# Crystals that contain copper: Fermi velocity, net spin moment per atom and density of states near the Fermi level

For 7 crystals that contain copper, the table gives Fermi velocity, net spin moment per atom and density of states near the Fermi level. Everything in it was computed with LDA in VASP 6.6.1. Before these calculations, the structures had been relaxed with PBE, which is another method. The mean atomic mass column comes straight from the formula, not from the calculations.

\begin{tabular}{lrrrr}
\hline
crystal & mean atomic mass (u) & mean Fermi velocity (×10⁵ m/s) & net moment per atom (μB) & DOS within 0.2 eV of the Fermi level (states/eV per atom) \\
\hline
NiCu2Ru (Cm) & 71.71 & 2.02 & 0.000 & 1.283 \\
NiCuAgPd (Cm) & 84.13 & 2.73 & 0.068 & 0.929 \\
NiCu (C2/m) & 61.12 & 2.34 & 0.084 & 1.082 \\
CoCu3 (P-6m2) & 62.39 & 3.90 & 0.367 & 0.741 \\
CoNi2Cu (F-43m) & 59.97 & 1.69 & 0.642 & 1.249 \\
CoCu (C2/m) & 61.24 & 2.79 & 0.749 & 0.942 \\
MnCoCuPd (Pmm2) & 70.96 & 2.56 & 1.366 & 0.958 \\
\hline
\end{tabular}

As a rule, a higher density of states near the Fermi level goes along with a lower Fermi velocity in this table, though it doesn't hold for every pair. One exception is NiCu2Ru compared with CoNi2Cu: the density of states near the Fermi level of NiCu2Ru is higher (1.283 states/eV per atom against 1.249 states/eV per atom), but its Fermi velocity is higher, at 2.02 ×10⁵ m/s against 1.69 ×10⁵ m/s. For the 4 crystals that contain nickel, the mean Fermi velocity is 2.19 ×10⁵ m/s. For all the others it is 3.08 ×10⁵ m/s. The Fermi velocity ranges from 1.69 ×10⁵ m/s for CoNi2Cu up to 3.90 ×10⁵ m/s for CoCu3.